For 6 crystals with the half-Heusler structure that contain antimony, the Young's modulus, lattice parameter a and linear thermal expansion coefficient at 300 K were calculated with PBEsol in VASP and are given in the table.

<table>
<tr><th>crystal</th><th>Young's modulus (GPa)</th><th>a (Å)</th><th>linear thermal expansion at 300 K (×10⁻⁶/K)</th></tr>
<tr><td>LuPtSb</td><td>142</td><td>6.454</td><td>9.2</td></tr>
<tr><td>LuPdSb</td><td>129</td><td>6.436</td><td>10.0</td></tr>
<tr><td>LuNiSb</td><td>170</td><td>6.184</td><td>10.3</td></tr>
<tr><td>MgPdSb</td><td>88</td><td>6.267</td><td>12.7</td></tr>
<tr><td>InNiSb</td><td>100</td><td>6.188</td><td>14.5</td></tr>
<tr><td>CaAuSb</td><td>82</td><td>6.705</td><td>15.8</td></tr>
</table>

As a tendency, the Young's modulus and the linear thermal expansion coefficient at 300 K move in opposite directions. LuNiSb has a higher Young's modulus than LuPtSb, 170 GPa against 142 GPa. Its linear thermal expansion coefficient at 300 K is nevertheless larger, 10.3 ×10⁻⁶/K against 9.2 ×10⁻⁶/K.